## On the gap between filled and empty levels and maximum atomic spin moment of point defects in crystals that contain molybdenum

Here I collect 16 point defects in crystals that contain molybdenum together with their gap between filled and empty levels and maximum atomic spin moment. All values come from my own r2SCAN calculations in GPAW.

| crystal | crystal structure | defect | gap between filled and empty levels (eV) | max. spin moment of an atom (μB) |
|---|---|---|---|---|
| Sr2NiMoO6 | I4/m | 16.7% N | 0.000 | 0.976 |
| Rb4MoS4 | P-43m | S vacancy, cell of 35 atoms | 0.573 | 1.790 |
| MoS2 | – | Mo-on-S antisite, sheet, cell of 36 atoms | 0.509 | 1.981 |
| MoSi2 | P6_222 | Mn-doped, cell of 27 atoms | 0.000 | 1.617 |
| MgZnMo2O8 | P2 | Ta-doped, cell of 24 atoms | 0.000 | 0.093 |
| WMoO6 | P4mm | F interstitial, cell of 33 atoms | 0.145 | 0.553 |
| MoSe2 | – | 25% V, sheet | 0.066 | 0.717 |
| K2MoO4 | spinel | 25% V | 0.217 | 0.188 |
| MgMoO4 | P2/c | 12.5% P | 0.188 | 0.752 |
| Na2MoO4 | spinel | F-doped, cell of 28 atoms | 0.896 | 0.708 |
| MoSeS | – | 8.33% Bi, sheet | 0.329 | 0.354 |
| W2MoSe2S4 | – | 25% Fe, sheet | 0.000 | 2.409 |
| MoTe2 | – | 12.5% As, sheet | 0.171 | 0.241 |
| MoPO5 | P4/n | 10% N | 0.783 | 0.843 |
| BaMoO4 | I4_1/a | Na-doped, cell of 24 atoms | 0.000 | 0.080 |
| W2Mo2Se3S5 | – | 16.7% I, sheet | 0.582 | 0.708 |

Knowing the gap between filled and empty levels of a crystal in this table tells us little about its maximum atomic spin moment. The S vacancy in Rb4MoS4 and W2Mo2Se3S5 with 16.7% I have nearly the same gap between filled and empty levels (0.573 eV and 0.582 eV), but their maximum atomic spin moment differs clearly: 1.790 μB against 0.708 μB.